For 13 crystals of space group P-1, the density and effective hole mass were calculated with PBE, using VASP 6.6.1. The results are given in the following table.

```
crystal,density (g/cm³),hole mass (mₑ)
Sc8GaInN10,4.92,0.480
Sc8AlInN10,4.67,0.470
Ca8SbAsP2I4,3.55,0.623
NaLiCu2O4,4.16,2.951
Bi3PO7,8.33,1.568
RbSb2S4,3.63,1.212
Si2GeSnO8,5.47,1.412
ZrTiSiSnO8,5.19,1.861
HfSiGePbO8,7.56,1.824
Rb3AgAu2C6N6,3.08,2.117
Sc2AlGaN4,4.83,0.404
LuGaAg2O4,7.73,1.384
LiMnO2,4.12,2.122
```

Of the crystals in the table, Bi3PO7 had the highest density, at 8.33 g/cm³, and Rb3AgAu2C6N6 the lowest, at 3.08 g/cm³. For these crystals, the effective hole mass was not a useful guide to the density, as the two showed no clear relation. The 7 crystals that contain oxygen had a mean density of 6.08 g/cm³, against 4.11 g/cm³ for the others.